The table lists the band gap, formation energy and volume per atom of 10 crystals of space group P3m1, calculated with revTPSS in VASP 6.6.1.

| crystal | band gap (eV) | formation energy (eV/atom) | volume per atom (Å³) |
|---|---|---|---|
| LaLuO3 | 4.21 | -3.4914 | 14.4 |
| Si2GeC3 | 1.11 | -0.1400 | 10.8 |
| Al2SbP | 0.46 | -0.2509 | 24.7 |
| Cd2TeSe | 0.43 | -0.4369 | 32.1 |
| SiSn | 0.36 | 0.1592 | 27.1 |
| Si2PbC3 | 0.16 | 0.4707 | 12.8 |
| GaInSb2 | 0.00 | -0.0321 | 31.8 |
| TaNbSi2C4 | 0.00 | -0.0010 | 12.3 |
| HfTaC | 0.00 | -0.6940 | 14.7 |
| TaNbC | 0.00 | -0.6211 | 13.9 |

The band gap shows no obvious dependence on the formation energy across the table.